We calculated the densities of states near the Fermi level of 9 crystals of three elements with rSCAN in Quantum ESPRESSO. The table collects the results. The structures had been relaxed with PBE before these calculations. The column of mean atomic mass comes from the formula, not from the calculations.

```
crystal            mean atomic mass (u)  DOS within 0.2 eV of the Fermi level (states/eV per atom)
HfNi2Si2 (I4/mmm)                 70.41                                                      0.494
Cr3PtN (Pm-3m)                    73.02                                                      0.873
CoRuH3 (Cmcm)                     32.61                                                      0.514
HfCuN2 (P3m1)                     67.51                                                      0.826
MnFePt2 (Pmmm)                   125.24                                                      0.466
MnFeNi2 (Pmmm)                    57.04                                                      0.553
ZrCoH3 (Cmcm)                     30.64                                                      0.300
TaNbN2 (P3m1)                     75.47                                                      0.242
ZrVMn (Imma)                      65.70                                                      0.696
```

Across the table, the mean atomic mass gives no clear indication of the density of states near the Fermi level. The density of states near the Fermi level is highest for Cr3PtN (0.873 states/eV per atom) and lowest for TaNbN2 (0.242 states/eV per atom).